Work function and net spin moment per atom for films with (11-20) faces

For 8 films with (11-20) faces we calculated the work function and net spin moment per atom with PBE in GPAW 26.7.0. The values are set out in the following table.

| crystal | crystal structure | film | work function (eV) | net moment per atom (μB) |
|---|---|---|---|---|
| Co3Ge2(11-20) | P-6m2 | 7.9 Å | 4.8 | 0.55 |
| AlCo(11-20) | R-3m | 6.8 Å | 4.1 | 0.41 |
| Co2Rh(11-20) | CdI2 type | 6.5 Å | 4.4 | 1.41 |
| Ni2H(11-20) | R-3m | 6.4 Å | 4.5 | 0.28 |
| CrAgSe2(11-20) | R3m | 3.8 Å | 4.8 | 0.75 |
| MnBi(11-20) | NiAs type | 6.5 Å | 4.1 | 1.81 |
| Ti2Mo3N5(11-20) | – | 7 Å, Ti at the surface | 3.7 | 0.08 |
| CrTe(11-20) | NiAs type | 4.1 Å | 4.3 | 2.00 |

The net spin moment per atom shows no clear dependence on the work function in these results.